## Density of states near the Fermi level, net spin moment per atom and work function of films with (110) faces

Calculations with LDA in VASP were carried out for 7 films with (110) faces, and the resulting density of states near the Fermi level, net spin moment per atom and work function are tabulated below. Prior to these calculations, the structures had been relaxed with PBEsol.

```
crystal       crystal structure   film  DOS within 0.2 eV of the Fermi level (states/eV per atom)  net moment per atom (μB)  work function (eV)
FeRh(110)             CsCl type  8.4 Å                                                       1.12                      2.05                5.19
Mn2CoNi(110)             P4/mmm  8.1 Å                                                       1.22                      1.99                4.99
FeNiB(110)                 Fmmm  7.1 Å                                                       0.94                      0.63                4.93
TaMn2Al(110)            Heusler  8.4 Å                                                       1.07                      0.63                4.90
AlFe(110)             CsCl type  8.3 Å                                                       1.08                      0.60                4.81
AlCoCu(110)        half-Heusler  5.8 Å                                                       1.07                      0.20                4.89
Al2CoAg(110)             P4/mmm  6.0 Å                                                       0.77                      0.05                4.97
```

A net spin moment per atom of 2.05 μB is calculated for FeRh(110), the largest value in the table. The smallest, 0.05 μB, belongs to Al2CoAg(110). A tendency is seen for the net spin moment per atom to be larger in crystals whose density of states near the Fermi level is higher. This does not hold for AlFe(110) and FeNiB(110). The density of states near the Fermi level of AlFe(110) is higher, 1.08 states/eV per atom against 0.94 states/eV per atom, while its net spin moment per atom is smaller, 0.60 μB against 0.63 μB. Crystals that contain aluminium, 4 in number, have a mean net spin moment per atom of 0.37 μB. For the others the mean is 1.56 μB.